### Poisson's ratio, Debye temperature and formation energy of crystals that contain nickel

Calculated values of Poisson's ratio, Debye temperature and formation energy are reported here for 13 crystals that contain nickel. They were obtained with UPET 0.3.1 at the PET-OMat-S level.

```
crystal                Poisson's ratio  elastic Debye temperature (K)  formation energy (eV/atom)
HfNiGe (half-Heusler)            0.252                            371                       -0.74
Fe3NiSb7As (Pm)                  0.266                            303                       -0.07
YNi3 (Cu3Au type)                0.299                            365                       -0.23
Al5Ni3Cu2 (P4/mmm)               0.313                            461                       -0.49
Ni3PtW (Cm)                      0.326                            361                       -0.19
Fe4Co5NiRu2 (I4/mmm)             0.329                            390                        0.07
NiPd2Rh (Pmm2)                   0.334                            337                        0.06
ZnNi2Re (Pmmm)                   0.335                            351                       -0.01
Ni2Cu3Ag (Pm)                    0.337                            351                        0.10
In4Ni (I4_1/a)                   0.340                            181                       -0.05
In3Co2Ni (P-3m1)                 0.345                            279                        0.07
Ni3Pd2 (C2/m)                    0.348                            353                        0.03
Co2NiRu3 (P-3m1)                 0.413                            293                        0.28
```

There is a broad tendency for the formation energy to increase with the Poisson's ratio: entries with a higher Poisson's ratio mostly show a higher formation energy. In4Ni and Fe4Co5NiRu2 depart from this trend: In4Ni has the higher Poisson's ratio (0.340 against 0.329), yet its formation energy is lower (-0.05 eV/atom against 0.07 eV/atom). Averaged over the 3 crystals that contain cobalt, the formation energy is 0.14 eV/atom. For the other crystals the average is -0.16 eV/atom.